The table lists the mean nearest-neighbour distance and net spin moment per atom of 8 single layers, calculated with PBEsol in Quantum ESPRESSO.

| crystal | mean nearest-neighbour distance (Å) | net moment per atom (μB) |
|---|---|---|
| MnCl2 | 2.510 | 1.7 |
| Fe2TeSe | 2.401 | 0.9 |
| MnCdCl4 | 2.535 | 0.8 |
| MnFeP2Te6 | 2.493 | 0.5 |
| TiNiBr2O2 | 2.127 | 0.3 |
| CuF2 | 1.905 | 0.3 |
| V2NiO6 | 1.718 | 0.2 |
| FeRuCS | 2.050 | 0.2 |

For most crystals in the table, a larger mean nearest-neighbour distance is accompanied by a larger net spin moment per atom. Against this tendency, the net spin moment per atom of MnCdCl4 (0.8 μB) is smaller than that of MnCl2 (1.7 μB), even though the mean nearest-neighbour distance of MnCdCl4 (2.535 Å) is larger than that of MnCl2 (2.510 Å).